On the density and mean nearest-neighbour distance of crystals of space group Pmmm

For 13 crystals of space group Pmmm, the density and mean nearest-neighbour distance were calculated in Quantum ESPRESSO 7.5 with PBEsol, and the table collects the results. The mean atomic mass followed directly from the chemical formula.

| crystal | mean atomic mass (u) | density (g/cm³) | mean nearest-neighbour distance (Å) |
|---|---|---|---|
| HfWSn2O8 | 61 | 8.19 | 2.030 |
| NiCu3 | 62 | 9.43 | 2.481 |
| AlCoNiPt | 85 | 11.55 | 2.566 |
| Si2SnPbO8 | 43 | 6.82 | 1.848 |
| Co2AgIr | 104 | 13.26 | 2.504 |
| HfSnO4 | 60 | 8.13 | 2.073 |
| Nb4CO3 | 54 | 8.22 | 2.169 |
| CoIrRuW | 134 | 16.87 | 2.630 |
| NiPtRu2 | 114 | 14.47 | 2.523 |
| HfTiW2O8 | 60 | 8.85 | 1.982 |
| SrMgHfTiO6 | 43 | 5.78 | 2.117 |
| HfTiO4 | 48 | 7.01 | 1.997 |
| MgScB4 | 19 | 3.23 | 2.010 |

For density, the extremes were CoIrRuW at 16.87 g/cm³ and MgScB4 at 3.23 g/cm³. Where the density was higher, the mean atomic mass was usually higher too. One exception was Nb4CO3: its density was higher than that of HfSnO4 (8.22 g/cm³ against 8.13 g/cm³), yet its mean atomic mass was lower (54 u against 60 u). We took density as mean atomic mass over volume per atom, in u/Å³, and converted to g/cm³ with a factor of 1.6605. For the crystals that contain cobalt, 3 in all, the mean density came to 13.89 g/cm³. The others averaged 8.01 g/cm³. These calculations did not show whether all of these crystals can be made, and some exist only on paper.